# Computed bulk modulus and lattice parameter a for a set of crystals with the fluorite structure

Here we look at 6 crystals with the fluorite structure. Their bulk modulus and lattice parameter a, as listed below, are results of calculations with PBE+D3(BJ), performed in VASP 6.6.1.

```
crystal  bulk modulus (GPa)  a (Å)
SrH2                  37.33   5.81
WO2                  309.71   4.92
BaCl2                 31.63   7.33
LaH2                  65.65   5.60
LuH2                  97.07   4.97
CaH2                  46.82   5.36
```

Among these crystals, the bulk modulus is highest for WO2 and lowest for BaCl2, with values of 309.71 GPa and 31.63 GPa respectively. In most cases, a crystal whose bulk modulus is higher has a lattice parameter a that is smaller. The trend does not hold for LaH2 and CaH2. Although the bulk modulus of LaH2 is higher (65.65 GPa compared with 46.82 GPa), its lattice parameter a of 5.60 Å is larger than the 5.36 Å of CaH2.